## Density and mean nearest-neighbour distance of crystals of two elements

We calculated the density and mean nearest-neighbour distance of 12 crystals of two elements with PBE, using Quantum ESPRESSO, and the results are collected in the table. The mean atomic mass comes straight from the formula and is not an outcome of the calculations.

```
crystal  structure  mean atomic mass (u)  density (g/cm³)  mean nearest-neighbour distance (Å)
LiP5        Pna2_1                  27.0            2.310                               2.2631
Ti8O13         R-3                  28.1            4.002                               1.9481
YF3      ReO3 type                  36.5            2.888                               2.1889
Si4Ge         C2/m                  37.0            2.922                               2.3763
SnO2      P4_2/nmc                  50.2            7.010                               2.0463
TiCo          R-3m                  53.4            6.543                               2.5153
CaGa2       P6/mmm                  59.8            4.296                               2.7571
GeSe2       rutile                  76.9            5.224                               2.5606
PdRu        P4/mmm                 103.7           11.887                               2.7084
CdAg          R-3m                 110.1            9.463                               2.9236
SnSb     rock salt                 120.2            6.766                               3.0902
PtTe     NiAs type                 161.3           11.931                               2.8307
```

Of all the crystals listed, SnSb has the largest mean nearest-neighbour distance (3.0902 Å) and Ti8O13 the smallest (1.9481 Å). As a rule, though not a strict one, the crystals with a larger mean nearest-neighbour distance are also those with a higher mean atomic mass. One exception is LiP5 compared with SnO2. Although the mean nearest-neighbour distance of LiP5 is larger, at 2.2631 Å against 2.0463 Å, its mean atomic mass of 27.0 u is lower than the 50.2 u of SnO2.